Below are maximum atomic spin moment and gap between filled and empty levels for 12 point defects in crystals that contain silicon, as obtained from calculations with r2SCAN in VASP. Relaxation of the structures had been done separately with PBEsol.

| crystal | crystal structure | defect | max. spin moment of an atom (μB) | gap between filled and empty levels (eV) |
|---|---|---|---|---|
| Si5GeN8 | I-4 | O-doped, cell of 28 atoms | 0.4 | 0.77 |
| SiSn3O8 | Cmmm | Sn vacancy (site 1 of 2), cell of 23 atoms | 0.6 | 0.00 |
| Si3N4 | P31c | Ge-doped, cell of 28 atoms | 0.3 | 1.06 |
| MgSiN2 | Pna2_1 | Ga-doped, cell of 32 atoms | 0.1 | 0.00 |
| CaFeSi2O6 | C2/c | 8.33% N | 3.9 | 0.76 |
| Si3Ge3N8 | Pm | Ge vacancy (site 1 of 3), cell of 27 atoms | 0.7 | 0.00 |
| SiSnSe2S2 | C2 | 25% Cl | 0.3 | 0.42 |
| Zr3Si3N8 | R3 | Zr vacancy, cell of 27 atoms | 0.5 | 0.16 |
| SiGeO4 | C222_1 | Bi-doped, cell of 24 atoms | 0.3 | 0.85 |
| HfSiO4 | I4_1/amd | K-doped, cell of 48 atoms | 0.2 | 0.00 |
| Si2N2O | Cmc2_1 | Si vacancy, cell of 29 atoms | 0.6 | 0.65 |
| SiGe5N8 | I-4 | Ge vacancy (site 1 of 2), cell of 27 atoms | 0.6 | 0.55 |

In this table, maximum atomic spin moment and gap between filled and empty levels appear unrelated.